### Comparison of density, band gap and volume per atom across crystals of space group I-42m

The table lists the density, band gap and volume per atom of 11 crystals of space group I-42m, calculated with PBE+D3(BJ) in CP2K 2026.2.

```
crystal     density (g/cm³)  band gap (eV)  volume per atom (Å³)
Li3PS4                2.014           2.79                18.553
Ga4As3P               4.961           0.66                22.370
Ga4SbAs2P             5.085           0.42                23.735
In4As3P               5.296           0.00                28.021
ZnCu2GeSe4            5.498           0.00                21.934
In4SbAs3              5.499           0.00                30.415
Cu2ZnSnSe4            5.633           0.00                23.108
CdAg2GeSe4            5.649           0.00                26.334
CdCu2SnSe4            5.712           0.00                24.496
ZnCu2GeTe4            5.890           0.00                27.328
CdCu2SnTe4            5.967           0.00                30.215
```

The highest density in the table belongs to CdCu2SnTe4 (5.967 g/cm³), the lowest to Li3PS4 (2.014 g/cm³). The density and the band gap broadly move in opposite directions across the table. Crystals that contain phosphorus, 4 in number, show a mean density of 4.339 g/cm³, while the others show 5.693 g/cm³.